**Net spin moment per atom and density of crystals of space group P4/mmm that contain iron**

Given below are net spin moment per atom and density of 11 crystals of space group P4/mmm that contain iron, as calculated with PBE using VASP. The mean atomic mass column is fixed by composition and is not a result of the calculations.

| crystal | net moment per atom (μB) | density (g/cm³) | mean atomic mass (u) |
|---|---|---|---|
| Fe9NiPt2 | 2.17 | 10.443 | 79.29 |
| Fe4Co3Pt | 2.14 | 10.137 | 74.41 |
| FeGe2 | 0.05 | 7.549 | 67.03 |
| Ga2Fe | 0.61 | 7.280 | 65.10 |
| Fe2CoNi8Pd | 1.07 | 9.019 | 62.22 |
| ZnFeCo2 | 1.25 | 8.509 | 59.77 |
| Cd2Fe6CN | 1.24 | 8.180 | 58.59 |
| LaFeSO2 | 0.65 | 5.955 | 51.76 |
| MgFeCo2 | 1.22 | 6.506 | 49.50 |
| BaCaFe2O6 | 0.73 | 5.478 | 38.51 |
| Al2Fe | 0.00 | 3.956 | 36.60 |

At 2.17 μB, the net spin moment per atom of Fe9NiPt2 is the largest in the table. The smallest is that of Al2Fe, at 0.00 μB. A higher density mostly goes with a larger net spin moment per atom here. The trend is not followed by FeGe2 and BaCaFe2O6. The density of FeGe2 is higher (7.549 g/cm³, against 5.478 g/cm³ for BaCaFe2O6), while the net spin moment per atom of FeGe2, at 0.05 μB, is smaller than the 0.73 μB of BaCaFe2O6. Averaged over the 4 crystals that contain cobalt, the net spin moment per atom is 1.42 μB. Over the remaining crystals it is 0.78 μB.

Volumes from PBE are usually slightly larger than measured ones. Densities are accordingly slightly too low.